In the following table, 12 films that contain selenium are compared by their band gap and ionisation energy, each value calculated with r2SCAN+rVV10 in VASP. All calculations start from structures relaxed earlier with PBEsol.

| crystal | crystal structure | film | band gap (eV) | ionisation energy (eV) |
|---|---|---|---|---|
| Rb2Se(111) | antifluorite | 9.2 Å | 2.144 | 3.197 |
| GeSnTeSe(11-20) | R3m | 6.3 Å | 0.427 | 4.614 |
| Pb5Te4Se(11-20) | R-3m | 9.0 Å | 1.080 | 4.908 |
| CsInSe3(100) | P2_1/c | 8.0 Å | 2.198 | 4.929 |
| Ge3TeSeS(010) | Cm | 7.9 Å | 0.898 | 4.971 |
| Cd2SeS(110) | P4/mmm | 13.8 Å | 0.155 | 5.258 |
| CdPbTeSe(11-20) | R3m | 4.3 Å | 1.821 | 5.258 |
| Bi2Se3(100) | Pnma | 17.5 Å | 1.204 | 5.486 |
| TaSeN(001) | P2_1/c | 11.2 Å | 0.295 | 5.837 |
| GaAgSeS(010) | Cc | 8.2 Å | 1.835 | 5.925 |
| Si7Se2O12(0001) | – | 13 Å, Se at the surface | 2.896 | 6.782 |
| Zr3Hf3Se4O8(001) | – | 8 Å, Se at the surface | 1.893 | 6.797 |

The band gap spans from 0.155 eV for Cd2SeS(110) up to 2.896 eV for Si7Se2O12(0001). Judging from these values, band gap and ionisation energy are not related in any evident manner.